The ionisation energy, electron affinity and band gap of 11 films with (100) faces that contain oxygen were calculated with r2SCAN in VASP, and the results are collected in the following table. Before these calculations, the structures were relaxed with PBE, a different method.

```
crystal	crystal structure	film	ionisation energy (eV)	electron affinity (eV)	band gap (eV)
RbAlO2(100)	Pna2_1	8.5 Å	3.28	0.35	2.93
BaFe2P2O8(100)	P-1	4.0 Å	4.72	3.53	1.19
YCrO3(100)	Pnma	8.4 Å	4.72	3.45	1.28
YClO(100)	P4/nmm	9.8 Å	6.22	1.34	4.88
CsClO3(100)	Pmn2_1	6.6 Å	6.61	0.61	6.00
NbVO5(100)	Pmn2_1	9.3 Å	7.07	5.12	1.95
CdSnO3(100)	C2/m	11.6 Å	7.21	6.00	1.21
ZrHfTi2O8(100)	I-4m2	3.4 Å	7.36	3.66	3.70
HfO2(100)	Pca2_1	5.3 Å	7.61	3.07	4.53
GeSnO4(100)	Cmmm	16.3 Å	8.21	7.29	0.92
SnO2(100)	rutile	4.8 Å	8.43	6.21	2.22
```

Broadly speaking, the crystals with a larger band gap are those with a smaller electron affinity, though the link is a tendency rather than a rule. One exception is SnO2(100) compared with BaFe2P2O8(100). Its band gap of 2.22 eV exceeds the 1.19 eV of BaFe2P2O8(100), while its electron affinity of 6.21 eV is larger than the 3.53 eV of BaFe2P2O8(100). The band gap is largest for CsClO3(100), at 6.00 eV, and smallest for GeSnO4(100), at 0.92 eV. Averaging the band gap over the 3 crystals that contain tin gives 1.45 eV, compared with 3.31 eV for the rest.